We calculated the density, formation energy, minimum direct gap and volume per atom of 9 crystals that contain nitrogen with r2SCAN, using the unnamed code. The results are given in the table.

```
crystal     structure  density (g/cm³)  formation energy (eV/atom)  minimum direct gap (eV)  volume per atom (Å³)
Zr2SN2       P6_3/mmc            5.524                       -2.00                    1.973                14.582
La3Ti2N3O4      I-4m2            6.425                       -2.78                    1.390                13.320
Al2GaIn3N6         Cm            5.838                       -0.58                    1.039                13.088
Ti2Pb2N3F3       Pmmm            7.732                       -1.63                    0.209                13.083
Sc3Ga5N8         P3m1            4.940                       -1.05                    2.482                12.511
Al3InN4          P3m1            4.492                       -1.15                    1.858                11.636
Sc2AlInN4        R-3m            5.469                       -1.34                    2.522                10.920
Sc4AlGaN6          C2            4.722                       -1.66                    1.893                10.567
Si5GeN8           I-4            3.926                       -1.00                    4.469                 9.823
```

Zr2SN2 has the largest volume per atom, at 14.582 Å³, and Si5GeN8 the smallest, at 9.823 Å³. The density tends to be higher in crystals whose volume per atom is larger. An exception is Zr2SN2. Its volume per atom is larger than that of Ti2Pb2N3F3 (14.582 Å³ against 13.083 Å³), but its density is lower: 5.524 g/cm³ against 7.732 g/cm³. The density in g/cm³ is 1.6605 times the mean atomic mass in u divided by the volume per atom in Å³. Al2GaIn3N6 and Ti2Pb2N3F3 have nearly the same volume per atom, 13.088 Å³ and 13.083 Å³. Their densities differ clearly, 5.838 g/cm³ against 7.732 g/cm³.